Table of bulk modulus and volume per atom for crystals of two elements

We calculated the bulk modulus and volume per atom of 10 crystals of two elements with optB88-vdW in CP2K. The results are collected in the table below.

```
crystal             bulk modulus (GPa)  volume per atom (Å³)
SiGe (R3)                        64.20                  20.2
SiGe (wurtzite)                  71.07                  22.2
ReO3 (ReO3 type)                246.61                  13.3
ScPt3 (Cu3Au type)              201.66                  16.1
Te2S (Fmmm)                      47.38                  31.1
WMo (CsCl type)                 282.81                  15.9
ScPd3 (Cu3Au type)              153.85                  16.0
PdTe (rock salt)                 89.34                  22.8
Nb3Ge (Pm-3n)                   169.33                  17.3
Hf2Pd (I4/mmm)                  138.95                  19.5
```

The highest bulk modulus in the table belongs to WMo (282.81 GPa), and the lowest to Te2S (47.38 GPa). In general, the volume per atom is smaller where the bulk modulus is higher, although there are exceptions. Compare PdTe and SiGe (R3). PdTe has the higher bulk modulus, 89.34 GPa against 64.20 GPa. Its volume per atom, however, is larger: 22.8 Å³ against 20.2 Å³.